## Table of crystals that contain oxygen with their density and band gap

Each row of the table belongs to one of 16 crystals that contain oxygen and shows its density and band gap, as VASP 6.6.1 calculates them with PBE.

| crystal | density (g/cm³) | band gap (eV) |
|---|---|---|
| NbO4 (P4/mcc) | 4.8 | 0.0 |
| TaTeO (Cmmm) | 9.5 | 0.0 |
| TaPb2BiO6 (P4/mmm) | 9.5 | 0.0 |
| KNbCdWO6 (F-43m) | 6.8 | 0.0 |
| Zn2CuO3 (P6_3mc) | 5.5 | 0.0 |
| TaBiAs2O10 (Pm) | 6.1 | 0.0 |
| AlIn5WO12 (P1) | 6.9 | 2.1 |
| GaInO3 (Pna2_1) | 7.0 | 1.4 |
| MgTeO (R3) | 5.3 | 0.4 |
| AlInO3 (P6_3/mmc) | 5.6 | 2.1 |
| SbO (Pm-3m) | 6.7 | 0.0 |
| HfCdCu2O4 (C2/m) | 6.8 | 1.2 |
| BaLiLaTeO6 (F-43m) | 6.4 | 3.1 |
| VIr3O8 (Cmmm) | 9.7 | 0.0 |
| MnZnSn2O6 (R3) | 6.2 | 0.0 |
| Zn2CdNiO4 (Cm) | 5.7 | 0.0 |

- Of all entries, VIr3O8 has the highest density, at 9.7 g/cm³, and NbO4 the lowest density, at 4.8 g/cm³.
- In this table, the band gap and the density show no clear relation.
- Splitting the table, we find a mean density of 8.4 g/cm³ for the 3 crystals that contain tantalum and of 6.4 g/cm³ for all others.

Compared with measurements, band gaps from PBE usually come out smaller. The results do not tell us whether each of these crystals can be made. Some are known only on paper.